Films with (010) faces that contain oxygen compared by surface energy and mean nearest-neighbour distance

For 9 films with (010) faces that contain oxygen, the following table gives the surface energy and mean nearest-neighbour distance as calculated with PET-OMAD-S in UPET.

```
crystal,crystal structure,film,surface energy (J/m²),mean nearest-neighbour distance (Å)
Ca2PbO4(010),Pbam,19.8 Å,1.08,2.21
In2Ag3BiO6(010),C2/m,10.2 Å,0.82,2.08
ZrO2(010),P2_1/c,5.2 Å,2.40,1.97
RuWO4(010),Cmmm,13.7 Å,1.22,1.95
Ta2O5(010),Cmmm,19.5 Å,0.76,1.93
MgZnO2(010),Cmmm,11.8 Å,3.24,1.92
TiO2(010),Pnma,7.5 Å,0.44,1.81
V2O5(010),Pmmn,11.5 Å,0.68,1.69
SiGeN2O(010),Cm,6.0 Å,1.90,1.68
```

Sorting by surface energy leaves the mean nearest-neighbour distance scattered without a clear pattern. No crystal here goes above the mean nearest-neighbour distance of Ca2PbO4(010), which is 2.21 Å, or below that of SiGeN2O(010), which is 1.68 Å.